The table lists the maximum shift of a host atom and density of states near the Fermi level of 11 point defects in crystals that contain vanadium, as calculated with r2SCAN in VASP 6.6.1.

```
crystal  crystal structure                              defect  max. shift of a host atom (Å)  DOS within 0.4 eV of the Fermi level (states/eV per atom)
VIr3                I4/mmm  Ir-on-V antisite, cell of 32 atoms                           0.03                                                        0.8
Nb2VCN2             I4/mmm  Nb-on-V antisite, cell of 30 atoms                           0.05                                                        0.5
TaVC2               P4/mmm         V vacancy, cell of 31 atoms                           0.14                                                        0.4
TaVC                  P3m1  Ta-on-V antisite, cell of 27 atoms                           0.03                                                        0.4
V                      bcc    V interstitial, cell of 33 atoms                           0.53                                                        1.3
NbVC2                 R-3m        Nb vacancy, cell of 27 atoms                           0.15                                                        0.4
V2H               I4_1/amd    O interstitial, cell of 25 atoms                           0.32                                                        0.5
VMoN2                P-3m1    N interstitial, cell of 37 atoms                           0.62                                                        0.4
NbVC                  P3m1        Nb vacancy, cell of 26 atoms                           0.08                                                        0.6
HfTiVN3               P3m1        Ti vacancy, cell of 23 atoms                           0.19                                                        0.4
V3Ir                 Pm-3n         V vacancy, cell of 31 atoms                           0.11                                                        0.8
```

The mean maximum shift of a host atom is 0.09 Å among the 5 crystals that contain carbon and 0.30 Å among the others. The density of states near the Fermi level and the maximum shift of a host atom vary largely independently of each other in the table.